GPAW 26.7.0 calculations with PBE gave the density of states near the Fermi level and volume per atom of the 10 crystals of two elements set out in the table. The mean atomic mass given in the table is simply taken from the formula of each crystal.

| crystal | structure | DOS within 0.2 eV of the Fermi level (states/eV per atom) | mean atomic mass (u) | volume per atom (Å³) |
|---|---|---|---|---|
| AlCo3 | Cu3Au type | 1.573 | 50.9 | 11.501 |
| NiRu | P2/m | 1.484 | 79.9 | 12.421 |
| CuRu2 | CdI2 type | 1.159 | 88.6 | 13.508 |
| RuMo | WC type | 0.936 | 98.5 | 14.731 |
| Pt2Si | P6_3/mmc | 0.410 | 139.4 | 15.224 |
| FeS | zinc blende | 0.762 | 44.0 | 15.355 |
| TiAl2 | P-3m1 | 0.961 | 33.9 | 16.727 |
| Nb3Ga2 | P4/mbm | 0.410 | 83.6 | 16.964 |
| WPb2 | P6_222 | 0.693 | 199.4 | 22.596 |
| BaSi2 | CdI2 type | 0.334 | 64.5 | 25.758 |

Volume per atom and density of states near the Fermi level broadly run against each other here: a larger volume per atom usually comes with a lower density of states near the Fermi level. Compare TiAl2 and Pt2Si. Although TiAl2 has the larger volume per atom (16.727 Å³, with 15.224 Å³ for Pt2Si), its density of states near the Fermi level is higher, at 0.961 states/eV per atom against 0.410 states/eV per atom.

Taking only the 3 crystals that contain ruthenium gives a mean volume per atom of 13.553 Å³. The rest of the table gives 17.732 Å³. Nearly matching volume per atom values, 16.727 Å³ for TiAl2 and 16.964 Å³ for Nb3Ga2, sit alongside a clear difference in density of states near the Fermi level, 0.961 states/eV per atom against 0.410 states/eV per atom.